I ran LDA calculations in Quantum ESPRESSO 7.5 for 16 crystals of space group C2/m, and the table gives the minimum direct gaps that came out of them. The geometries were fixed in advance by a relaxation with PBE, and these calculations used them as they were. The column for mean atomic mass needs no calculation. It follows from the formula of each crystal.

\begin{tabular}{lrr}
\hline
crystal & mean atomic mass (u) & minimum direct gap (eV) \\
\hline
TlBiTeSe & 155.0 & 0.303 \\
TlBiSeS & 131.1 & 0.314 \\
TlBiSeO & 127.1 & 0.438 \\
Y2ScInN4 & 49.2 & 1.365 \\
GaInO3 & 46.5 & 1.142 \\
TaAlO4 & 45.3 & 4.307 \\
YGa5N6 & 43.5 & 1.166 \\
SiSn3O8 & 42.7 & 1.036 \\
Sc3InN4 & 38.2 & 1.360 \\
Si4Ge & 37.0 & 0.829 \\
In2Si2O7 & 36.2 & 2.567 \\
YScAlN3 & 33.8 & 1.063 \\
Sc2Al3InN6 & 30.8 & 2.035 \\
Sc2Si2O7 & 23.5 & 4.372 \\
TiSi3O8 & 21.7 & 1.646 \\
Al2O3 & 20.4 & 4.646 \\
\hline
\end{tabular}

Crystals with a larger minimum direct gap mostly have a lower mean atomic mass. The tendency does not hold for Y2ScInN4 and Si4Ge. The minimum direct gap of Y2ScInN4 is 1.365 eV and that of Si4Ge is 0.829 eV, but the mean atomic mass of Y2ScInN4, 49.2 u, is higher than the 37.0 u of Si4Ge. Another case I want to point out involves TaAlO4 and YScAlN3. I obtain a minimum direct gap of 4.307 eV for TaAlO4 and 1.063 eV for YScAlN3, so TaAlO4 has the larger minimum direct gap. The mean atomic mass of TaAlO4, however, is higher, with 45.3 u for TaAlO4 against 33.8 u for YScAlN3.